Table of crystals that contain sulfur with elastic constant C11, mean nearest-neighbour distance and elastic constant C12

This table holds elastic constant C11, mean nearest-neighbour distance and elastic constant C12 of 10 crystals that contain sulfur. None of it is measured. I calculated everything with r2SCAN+D3(BJ) in the unnamed plane-wave code.

| crystal | structure | C11 (GPa) | mean nearest-neighbour distance (Å) | C12 (GPa) |
|---|---|---|---|---|
| Al4Se3S | P3m1 | 105 | 2.409 | 28 |
| Ga4Se3S | P3m1 | 108 | 2.419 | 28 |
| Mo4TeS7 | P3m1 | 219 | 2.431 | 54 |
| SiS2 | P4_2/nmc | 191 | 2.147 | −9 |
| Cd3TeS2 | I-4m2 | 83 | 2.594 | 35 |
| YBiS2O | P4/nmm | 163 | 2.457 | 65 |
| MoS2 | P6_3/mmc | 234 | 2.400 | 61 |
| WMoS4 | P-6m2 | 246 | 2.402 | 60 |
| HgS | P3_221 | 38 | 2.380 | 10 |
| Zn3CdS4 | P-43m | 99 | 2.357 | 65 |

I find no clear relation between the elastic constant C12 and the mean nearest-neighbour distance in this table. Cd3TeS2 has the largest mean nearest-neighbour distance in the table, 2.594 Å. SiS2 has the smallest, 2.147 Å.